Here we compare 12 crystals of four elements by their minimum direct gaps. The values are not measured but calculated, with RPBE+D3 in GPAW. The calculations use structures that had previously been relaxed with PBE. The mean atomic mass follows from the formula of each crystal and is not among the calculated results.

```
crystal	structure	minimum direct gap (eV)	mean atomic mass (u)
ZnCdHgTe3	P3m1	0.214	126.9
Ba2ZnBiAs	Ima2	0.445	124.8
MgHgTeSe	Pmm2	0.571	107.9
Mg2CdAsP	P3m1	0.695	53.4
MgZnCdTe3	P3m1	1.043	97.5
KLaSn2O6	Amm2	1.772	51.1
RbTlBi2O4	C2	2.175	96.5
RbAgBi2O4	C2	2.247	84.4
RbLiBi2O4	C2	2.437	71.8
LiMg6GaO8	P4/mmm	2.963	21.9
MgZnAl4O8	F-43m	4.412	23.3
CaBHO3	P2_1/c	5.238	16.6
```

The largest minimum direct gap in the table belongs to CaBHO3, at 5.238 eV, and the smallest to ZnCdHgTe3, at 0.214 eV. Crystals with a larger minimum direct gap mostly have a lower mean atomic mass.

An exception is RbTlBi2O4: its minimum direct gap is larger than that of Mg2CdAsP (2.175 eV against 0.695 eV), yet its mean atomic mass is higher (96.5 u against 53.4 u). Averaged over the 7 crystals that contain oxygen, the minimum direct gap is 3.035 eV. Over the remaining crystals it is 0.594 eV.